Table of substitution energy, change in volume per atom and distance to the site's neighbours for antimony-doped crystals that contain sulfur

Using MACE with MACE-MPA-0, we calculated the substitution energy, change in volume per atom and distance to the site's neighbours of 13 antimony-doped crystals that contain sulfur. Here are the numbers.

| crystal | crystal structure | defect | substitution energy (eV) | change in volume (%) | mean distance to neighbours (Å) |
|---|---|---|---|---|---|
| MgZn3TeS3 | P3m1 | Sb-doped, cell of 32 atoms | 1.2 | -0.42 | 2.5810 |
| Cd3Hg3Te4S2 | Pm | Sb-doped, cell of 24 atoms | 1.2 | -0.31 | 2.7996 |
| CdHgTeS | P2 | Sb-doped, cell of 24 atoms | 0.7 | -0.09 | 2.8715 |
| CdSnS3 | R32 | Sb-doped, cell of 30 atoms | 0.7 | 0.68 | 2.6493 |
| ZrSnSe2S2 | Cc | Sb-doped, cell of 24 atoms | 0.5 | 0.82 | 2.7217 |
| Ag2HgSiSe2S2 | C2 | Sb-doped, cell of 32 atoms | 1.1 | 1.03 | 2.5585 |
| Zn2CdS3 | P3m1 | Sb-doped, cell of 24 atoms | 2.1 | 1.15 | 2.6759 |
| Cd2SeS | P3m1 | Sb-doped, cell of 36 atoms | 1.8 | 1.20 | 2.7753 |
| Zn3Cd8HgSe10S2 | P1 | Sb-doped, cell of 24 atoms | 1.6 | 1.70 | 2.6914 |
| Zn5Cd2Se2S5 | R3m | Sb-doped, cell of 42 atoms | 2.4 | 1.74 | 2.6807 |
| ZnCd5Se3S3 | P3m1 | Sb-doped, cell of 36 atoms | 1.7 | 1.86 | 2.7744 |
| Zn2CdHgS4 | P3m1 | Sb-doped, cell of 32 atoms | 2.3 | 2.94 | 2.6773 |
| Mg4Se3S | Pm-3m | Sb-doped, cell of 32 atoms | 2.9 | 3.26 | 2.8498 |

For the distance to the site's neighbours, the range runs from 2.5585 Å for Sb-doped Ag2HgSiSe2S2 up to 2.8715 Å for Sb-doped CdHgTeS. Comparing the distance to the site's neighbours with the change in volume per atom across the table shows no clear pattern. With distances to the site's neighbours of 2.6759 Å and 2.6773 Å, Sb-doped Zn2CdS3 and Sb-doped Zn2CdHgS4 are almost level, but the change in volume per atom separates them clearly: 1.15 % against 2.94 %.

Defect energies are given for neutral defects, with atoms exchanged with the pure elements.